**Minimum direct gap, ionisation energy and electron affinity of films with (100) faces that contain oxygen**

The following values of minimum direct gap, ionisation energy and electron affinity were obtained by calculation for 8 films with (100) faces that contain oxygen. All calculations used PBE as implemented in CP2K 2026.2. The crystal structures had been relaxed beforehand with a different method, LDA.

```
crystal          crystal structure    film  minimum direct gap (eV)  ionisation energy (eV)  electron affinity (eV)
SrTiO3(100)                 I4/mcm   8.2 Å                     2.55                     6.3                     3.7
ZrHfO4(100)                   Pmmn   5.3 Å                     2.50                     4.6                     2.1
ZrTi3O8(100)                  Cmmm   9.7 Å                     1.60                     7.2                     5.6
Li3AlGa2O6(100)               C2/m  12.9 Å                     2.23                     5.2                     3.0
LaLuO3(100)                   Pnma   5.9 Å                     3.00                     5.1                     2.1
Zr2TeSO2(100)                 P2_1  11.6 Å                     1.28                     5.2                     4.2
HfTiO4(100)                P-42_1m   4.7 Å                     3.78                     7.9                     4.1
HfO2(100)                 P4_2/nmc   3.5 Å                     4.11                     6.3                     2.2
```

As a tendency, the crystals whose ionisation energy is higher also show a larger electron affinity. Compared with Zr2TeSO2(100), SrTiO3(100) has a higher ionisation energy, 6.3 eV against 5.2 eV. Its electron affinity, however, is smaller: 3.7 eV against 4.2 eV.